This table collects calculated values for 13 crystals of three elements. The properties shown are density of states near the Fermi level, formation energy and mean nearest-neighbour distance, and every value comes from r2SCAN calculations in VASP.

\begin{tabular}{lrrrr}
\hline
crystal & structure & DOS within 0.2 eV of the Fermi level (states/eV per atom) & formation energy (eV/atom) & mean nearest-neighbour distance (Å) \\
\hline
Cu3Ag3Sn2 & Pmm2 & 0.3 & 0.101 & 2.7610 \\
Ta3WMo2 & Amm2 & 0.7 & -0.089 & 2.7283 \\
Ni3Au3Sn2 & R-3m & 0.4 & -0.012 & 2.5969 \\
Nb3Al2W3 & Pmm2 & 0.8 & -0.163 & 2.5915 \\
TiSnSe4 & Cmmm & 0.2 & -0.671 & 2.5739 \\
Al3Ni2Rh & P4/mmm & 0.4 & -0.838 & 2.5031 \\
Pt2SiGe & Pmma & 0.2 & -0.478 & 2.4651 \\
NiCu2Sn & P-6m2 & 0.6 & 0.342 & 2.4192 \\
Co3PdSi4 & R3 & 0.4 & -0.390 & 2.3289 \\
Ta2Nb4C3 & C2/m & 0.2 & -0.661 & 2.1917 \\
Al4As3N & Amm2 & 0.1 & -0.587 & 2.1876 \\
Zr2Ti3N5 & I4/mmm & 0.4 & -1.915 & 2.1442 \\
ZrV2N3 & P-3m1 & 0.7 & -1.366 & 2.1161 \\
\hline
\end{tabular}

The formation energy spans a range from -1.915 eV/atom for Zr2Ti3N5 up to 0.342 eV/atom for NiCu2Sn. These are the lowest and highest values in the table. As a rule, crystals with a higher formation energy also have a larger mean nearest-neighbour distance, though the rule does not hold in every case. NiCu2Sn does not follow this pattern. Its formation energy of 0.342 eV/atom is higher than the -0.163 eV/atom of Nb3Al2W3, yet its mean nearest-neighbour distance, 2.4192 Å, is smaller than that of Nb3Al2W3 (2.5915 Å). A second exception appears when we compare Co3PdSi4 with TiSnSe4. The formation energy of Co3PdSi4 is -0.390 eV/atom, against -0.671 eV/atom for TiSnSe4, yet its mean nearest-neighbour distance of 2.3289 Å is smaller than the 2.5739 Å of TiSnSe4. Taking the mean formation energy over the 3 crystals that contain nitrogen gives -1.289 eV/atom. For the remaining crystals, the mean is -0.286 eV/atom.